Calculated maximum shift of a host atom, defect formation energy and gap between filled and empty levels of point defects in crystals that contain tellurium

For 12 point defects in crystals that contain tellurium, we calculated the maximum shift of a host atom, defect formation energy and gap between filled and empty levels with PBE, using Quantum ESPRESSO 7.5, and the results are collected in the table below.

```
crystal     crystal structure                                                                       defect  max. shift of a host atom (Å)  defect formation energy (eV)  gap between filled and empty levels (eV)
MoTeSe                      –                                   Te-on-Se antisite, sheet, cell of 36 atoms                           0.09                          0.56                                      1.27
MgPbTeSe                  R3m                                                 Te vacancy, cell of 27 atoms                           0.40                          1.64                                      0.50
Pb4Te2SeS                C2/m                                           S-on-Se antisite, cell of 32 atoms                           0.07                          0.08                                      0.64
Cd3TeSeS                 P3m1                          Cd vacancy (next to 1 S and 3 Te), cell of 23 atoms                           0.33                          2.29                                      0.00
Cd8TeSe7                   Cm                                   Cd vacancy (site 3 of 8), cell of 31 atoms                           0.41                          3.02                                      0.00
Pd2TeSe3                 P2_1                                          Pd-on-Te antisite, cell of 24 atoms                           0.94                          1.50                                      0.23
Y2MgTe4                 P-6m2                                           Y-on-Mg antisite, cell of 28 atoms                           0.22                         −0.60                                      0.00
AgAuTe4                  P2/c                                                 Ag vacancy, cell of 23 atoms                           0.21                          0.70                                      0.00
Zn3Te2Se               Cmc2_1                                          Te-on-Se antisite, cell of 24 atoms                           0.15                          0.51                                      1.00
Cs4CdHgTe2               R-3m  Cd-on-Hg antisite, −2% biaxial strain in the (0001) plane, cell of 32 atoms                           0.01                          0.58                                      1.60
Cd4Te2SeS                P3m1                                                 Se vacancy, cell of 31 atoms                           0.95                          2.65                                      0.66
ZnCdTeSe                  R3m                                                 Te vacancy, cell of 27 atoms                           1.44                          2.67                                      1.07
```

There is a broad tendency for the maximum shift of a host atom to be larger in crystals whose defect formation energy is higher. An exception is the Cd-on-Hg antisite in Cs4CdHgTe2: its defect formation energy is higher than that of the Y-on-Mg antisite in Y2MgTe4 (0.58 eV against −0.60 eV), yet its maximum shift of a host atom is smaller (0.01 Å against 0.22 Å). The same kind of exception also appears for the Cd vacancy in Cd3TeSeS and the Pd-on-Te antisite in Pd2TeSe3, where the higher defect formation energy belongs to the Cd vacancy in Cd3TeSeS (2.29 eV against 1.50 eV) and yet the maximum shift of a host atom of the Cd vacancy in Cd3TeSeS is smaller, at 0.33 Å compared with 0.94 Å for the Pd-on-Te antisite in Pd2TeSe3. The highest defect formation energy in the table belongs to the Cd vacancy in Cd8TeSe7 (3.02 eV), and the lowest belongs to the Y-on-Mg antisite in Y2MgTe4 (−0.60 eV). The 5 crystals that contain cadmium have a mean defect formation energy of 2.24 eV, while the others average 0.63 eV.

The defect energies are for neutral defects, where atoms are exchanged with the pure elements.